**Computed net spin moment per atom and density across crystals that contain mercury**

The table below lists the net spin moment per atom and density of 7 crystals that contain mercury. All values were calculated with PBEsol in VASP 6.6.1.

```
crystal,net moment per atom (μB),density (g/cm³)
ScVHg (I4mm),0.2,8.994
HgOs4Pb (P-6m2),0.3,19.549
Al4FeHgO8 (F-43m),0.3,5.689
Ba2Ca2Mn3HgO8 (P4/mmm),0.7,5.919
Nd2HgSiO6 (P4/mmm),0.7,8.082
Mn4Hg2TeSe5 (P3m1),1.7,5.906
Mn3HgSeS3 (Pm),1.9,4.885
```

In most pairs of crystals, the one with the larger net spin moment per atom has the lower density. Compare Ba2Ca2Mn3HgO8 with Al4FeHgO8: although Ba2Ca2Mn3HgO8 has the larger net spin moment per atom, 0.7 μB as opposed to 0.3 μB, its density (5.919 g/cm³) is higher than that of Al4FeHgO8 (5.689 g/cm³). No crystal here exceeds HgOs4Pb in density, which reaches 19.549 g/cm³, and none falls below Mn3HgSeS3, which comes to 4.885 g/cm³. Averaged over the 3 crystals that contain manganese, the density is 5.570 g/cm³, and over the remaining ones it is 10.579 g/cm³.